### Calculated maximum atomic spin moment and gap between filled and empty levels of point defects in crystals that contain germanium

Calculations with mBJ in VASP yielded the maximum atomic spin moment and gap between filled and empty levels of 7 point defects in crystals that contain germanium, which are listed below. All structures used here were relaxed beforehand with PBEsol.

| crystal | crystal structure | defect | max. spin moment of an atom (μB) | gap between filled and empty levels (eV) |
|---|---|---|---|---|
| Si3Ge3N8 | P-6 | Ge vacancy, cell of 27 atoms | 0.6 | 1.909 |
| Si2GeO6 | C2 | 16.7% N | 0.6 | 4.513 |
| Ge3Sn3N8 | R-3m | Sn vacancy, cell of 27 atoms | 0.6 | 0.239 |
| Li2ZnGeO4 | Pc | 12.5% N | 0.6 | 3.474 |
| Si5GeN8 | Pm | In-doped, cell of 28 atoms | 0.4 | 0.038 |
| Ge3N4 | I-43d | N vacancy, cell of 27 atoms | 0.1 | 0.000 |
| SiGe7 | P3m1 | Ge vacancy (site 2 of 7), cell of 31 atoms | 0.0 | 0.000 |

Averaged over the 4 crystals that contain nitrogen, the gap between filled and empty levels is 0.546 eV, and over the others 2.662 eV. For most of the crystals, a larger gap between filled and empty levels goes together with a larger maximum atomic spin moment.